This table covers elastic constant C11, transverse speed of sound and elastic constant C44 for 15 crystals that contain indium. The numbers come from calculations. They were run in SevenNet 0.13.0 with SevenNet-l3i5.

```
crystal,structure,C11 (GPa),transverse speed of sound (km/s),C44 (GPa)
ScAl2InO6,R3,350,4.3,87.18
In2O3,R-3c,256,2.9,54.58
MgGaInO4,R3m,216,3.2,61.65
Zn4AlInO7,P6_3/mmc,211,3.0,44.12
AlInCu3O6,R3m,185,1.8,8.74
InCoAu2,P3m1,132,0.9,15.57
Zr6In2Ni,P-62m,122,1.8,31.20
Ga2InP3,P6_3mc,108,2.9,29.41
Mg4NbInO8,I-4,104,2.8,41.59
LiInS2,I4_1/amd,99,2.7,30.26
AlGa3In2As6,P3m1,94,2.4,24.56
In4P3N,P-43m,86,2.3,34.29
In3AuP2Te2,P-4m2,71,1.6,12.69
InSb,wurtzite,54,1.5,9.96
GaInBi2,P4_2/nmc,35,0.6,2.46
```

Among these crystals, ScAl2InO6 has the highest transverse speed of sound. GaInBi2 has the lowest one. There is a trend here. Where the transverse speed of sound is higher, the elastic constant C44 is mostly higher as well. AlInCu3O6 and InCoAu2 break this trend. AlInCu3O6 has the higher transverse speed of sound of the two, 1.8 km/s against 0.9 km/s. Yet its elastic constant C44 is lower: 8.74 GPa against 15.57 GPa. The mean transverse speed of sound is 3.0 km/s for the 6 crystals that contain oxygen. It is 1.9 km/s for the remaining ones.